### Calculated mean nearest-neighbour distance and density for crystals of two elements

Entries: 16 crystals of two elements. Columns: mean nearest-neighbour distance and density, as calculated with PBEsol in VASP. The mean atomic mass is not a calculated result. It follows from the formula.

```
crystal             mean nearest-neighbour distance (Å)  density (g/cm³)  mean atomic mass (u)
Ge3P4 (P6_3/m)                                     2.34             3.52                    49
SnO2 (P6_422)                                      1.93             3.68                    50
MoO3 (Pnma)                                        1.89             4.59                    36
SiGe11 (P3m1)                                      2.45             5.01                    69
Fe2Si3 (P-4c2)                                     2.20             5.58                    39
Zr2V (P-6m2)                                       2.81             6.71                    78
SrSn3 (Cu3Au type)                                 3.38             6.73                   111
WO3 (Imma)                                         1.90             7.12                    58
Y5Bi3 (P6_3/mcm)                                   3.10             7.95                   134
AgSn2 (P6/mmm)                                     3.00             8.19                   115
InBi (Pmmn)                                        3.10             9.26                   162
FeCo5 (P-62m)                                      2.45             9.27                    58
InBi5 (P-62m)                                      3.36            10.86                   193
WMo7 (Im-3m)                                       2.71            11.54                   107
Cu3Pt (Pmmm)                                       2.54            12.93                    96
Re3P (I-42m)                                       2.42            17.70                   147
```

The mean nearest-neighbour distance ranges from 1.89 Å for MoO3 to 3.38 Å for SrSn3. In most cases a higher mean atomic mass comes with a larger mean nearest-neighbour distance. Re3P and Zr2V run against this: Re3P has the higher mean atomic mass (147 u against 78 u), yet its mean nearest-neighbour distance is smaller, 2.42 Å against 2.81 Å. A further exception: WO3 has the higher mean atomic mass (58 u against 49 u), yet its mean nearest-neighbour distance is smaller than that of Ge3P4 (1.90 Å against 2.34 Å).